This log entry collects the density, mean nearest-neighbour distance and formation energy of 10 crystals that contain tantalum, calculated at the PBE level in the unnamed code.

\begin{tabular}{lrrrr}
\hline
crystal & structure & density (g/cm³) & mean nearest-neighbour distance (Å) & formation energy (eV/atom) \\
\hline
Y2TaPO8 & Cm & 6.0 & 1.88 & -2.83 \\
TaVO4 & Cmc2\_1 & 6.7 & 1.93 & -2.42 \\
Ta2VMoO8 & Cm & 6.7 & 1.93 & -2.35 \\
ScTaPb2O6 & Fm-3m & 8.9 & 2.19 & -2.34 \\
TiTaN2 & P4/mmm & 10.4 & 2.16 & -1.31 \\
TaNb3N4 & Pm & 8.2 & 2.05 & -0.76 \\
Ta7NbC8 & C2/m & 13.5 & 2.23 & -0.66 \\
Ta4InTe4Se4 & F-43m & 7.9 & 2.63 & -0.55 \\
Hf2TiTaSi4 & Pmm2 & 8.8 & 2.66 & -0.40 \\
TaWC2 & P4/mmm & 14.9 & 2.21 & -0.21 \\
\hline
\end{tabular}

The highest formation energy in the table belongs to TaWC2 (-0.21 eV/atom), the lowest formation energy to Y2TaPO8 (-2.83 eV/atom). Crystals with a larger mean nearest-neighbour distance tend to have a higher formation energy as well, though not in every case. Compared with TaNb3N4, ScTaPb2O6 has a larger mean nearest-neighbour distance, 2.19 Å against 2.05 Å, and nevertheless a lower formation energy, -2.34 eV/atom against -0.76 eV/atom. A further pair goes against the trend as well. Compared with TaWC2, Ta4InTe4Se4 has the larger mean nearest-neighbour distance, 2.63 Å against 2.21 Å, but its formation energy, at -0.55 eV/atom, is lower than the -0.21 eV/atom of TaWC2. The mean nearest-neighbour distance of ScTaPb2O6 is 2.19 Å, close to the 2.21 Å of TaWC2, yet the formation energy is -2.34 eV/atom for one and -0.21 eV/atom for the other.